Calculated product of resistivity and mean free path, elastic constant C12 and elastic constant C44 for crystals of space group P4/nmm

Using VASP 6.6.1 with PBEsol, the product of resistivity and mean free path, elastic constant C12 and elastic constant C44 were calculated for 8 crystals of space group P4/nmm. The table shows the results.

| crystal | resistivity × mean free path (×10⁻¹⁶ Ω m²) | C12 (GPa) | C44 (GPa) |
|---|---|---|---|
| TaNi | 10.20 | 206 | 110.00 |
| TaPd | 11.47 | 241 | 122.40 |
| TaPt | 12.22 | 264 | 135.03 |
| VSiGe | 12.59 | 155 | 178.14 |
| TiVGe | 13.59 | 197 | 91.01 |
| TiCd | 14.38 | 36 | 55.71 |
| LaGaRu | 27.70 | 67 | 4.92 |
| InBi | 28.04 | 41 | 31.23 |

The product of resistivity and mean free path ranges from 10.20 ×10⁻¹⁶ Ω m² for TaNi to 28.04 ×10⁻¹⁶ Ω m² for InBi. A higher elastic constant C12 mostly goes with a smaller product of resistivity and mean free path in this table.

TaPt goes against this tendency. Its elastic constant C12 is higher than that of TaNi (264 GPa against 206 GPa), yet its product of resistivity and mean free path, 12.22 ×10⁻¹⁶ Ω m², is larger than the 10.20 ×10⁻¹⁶ Ω m² of TaNi. The series TaNi 10.20 ×10⁻¹⁶ Ω m², TaPd 11.47 ×10⁻¹⁶ Ω m², TaPt 12.22 ×10⁻¹⁶ Ω m² replaces one element by the next in its group, and each step raises the product of resistivity and mean free path. For the 3 crystals that contain tantalum, the product of resistivity and mean free path averages 11.30 ×10⁻¹⁶ Ω m². The other crystals average 19.26 ×10⁻¹⁶ Ω m².